For 6 films with (110) faces, I calculated the ionisation energy, band gap and electron affinity with PBEsol+D3 in SIESTA 5.4.2. The results are in the table below. All structures had first been relaxed with PBE, and the calculations were made on those.

```
crystal,crystal structure,film,ionisation energy (eV),band gap (eV),electron affinity (eV)
SiC(110),zinc blende,"9.3 Å, H-capped",5.05,1.9,3.1
AlN(110),zinc blende,7.8 Å,5.52,2.3,3.2
Ga2InP3(110),Cmc2_1,7.8 Å,5.40,1.7,3.7
AlSb(110),zinc blende,8.8 Å,4.75,0.8,4.0
AlAs(110),zinc blende,8.1 Å,5.32,1.1,4.2
InP(110),zinc blende,16.9 Å,5.12,0.9,4.2
```

The largest band gap belongs to AlN(110) (2.3 eV), and the smallest band gap to AlSb(110) (0.8 eV). There is a general tendency for the electron affinity to be smaller where the band gap is larger. For AlAs(110) and AlSb(110) the tendency is reversed. The band gap is 1.1 eV for AlAs(110) and 0.8 eV for AlSb(110), while the electron affinity is 4.2 eV and 4.0 eV, so that the electron affinity of AlAs(110) is larger despite its larger band gap.